### Table of density, effective electron mass and mean nearest-neighbour distance for crystals that contain aluminium

Below are 13 crystals that contain aluminium with their density, effective electron mass and mean nearest-neighbour distance. All values were calculated with PBE using GPAW.

| crystal | density (g/cm³) | electron mass (mₑ) | mean nearest-neighbour distance (Å) |
|---|---|---|---|
| AlAsO4 (P3_121) | 3.15 | 0.53 | 1.72 |
| Al4N3F3 (C2) | 3.44 | 0.34 | 1.89 |
| AlGaInP3 (P3m1) | 3.70 | 0.11 | 2.42 |
| Al2GaSb2P (Cm) | 4.13 | 0.22 | 2.50 |
| Al2GaSb2As (Pm) | 4.40 | 0.05 | 2.58 |
| AlGa2BAs4 (Pm) | 4.69 | 0.20 | 2.30 |
| Al3In2Sb5 (R3m) | 4.72 | 0.03 | 2.72 |
| LaSc2AlO6 (R3) | 4.77 | 1.34 | 2.04 |
| BaAl4PbTe8 (P422) | 5.06 | 0.30 | 2.78 |
| YAl2InO6 (R32) | 5.67 | 0.34 | 1.97 |
| TaAlGe2O6 (P4/mmm) | 6.33 | 0.26 | 2.03 |
| BaHfAl2O6 (R32) | 6.91 | 0.53 | 2.02 |
| ScAlBi2O6 (P4/mmm) | 7.95 | 0.18 | 2.08 |

Knowing the effective electron mass of a crystal here doesn't tell you much about its density. For the 6 crystals that contain oxygen, the mean density comes to 5.80 g/cm³. The remaining crystals average 4.31 g/cm³.